For 11 crystals of space group P-62m I calculated the elastic constant C12, elastic constant C44 and Debye temperature with SevenNet-0 in SevenNet. The results are in the table that follows.

| crystal | C12 (GPa) | C44 (GPa) | elastic Debye temperature (K) |
|---|---|---|---|
| Ti3Co3Si2Ge | 139.6 | 68.0 | 416.14 |
| ThRb2F6 | 32.3 | 12.9 | 228.84 |
| Hf3Co3Si2Ge | 128.2 | 71.7 | 308.05 |
| CoWGe | 211.2 | 60.9 | 268.01 |
| ZrNiSn | 113.9 | 30.5 | 221.95 |
| ThAlRh | 104.2 | 18.8 | 163.07 |
| Ni6Si2Ge | 169.1 | 68.3 | 351.84 |
| Zn2SnF6 | 62.9 | 18.9 | 287.28 |
| CaCuSi | 53.0 | 38.8 | 344.23 |
| Zr3Co3Si2Ge | 118.1 | 74.8 | 374.19 |
| ThNa2F6 | 41.3 | 22.2 | 275.00 |

I see a tendency for the elastic constant C44 to follow the elastic constant C12: where the elastic constant C12 is higher, the elastic constant C44 is mostly higher too. One exception is CoWGe: its elastic constant C12 is higher than that of Zr3Co3Si2Ge (211.2 GPa against 118.1 GPa), yet its elastic constant C44 is lower (60.9 GPa against 74.8 GPa). The same happens with ThAlRh and CaCuSi. Although ThAlRh has the higher elastic constant C12 (104.2 GPa versus 53.0 GPa), its elastic constant C44 is lower: 18.8 GPa against 38.8 GPa for CaCuSi. The series Ti3Co3Si2Ge 139.6 GPa, Zr3Co3Si2Ge 118.1 GPa, Hf3Co3Si2Ge 128.2 GPa changes one element down a group of the periodic table, yet the elastic constant C12 goes up at some steps and down at others.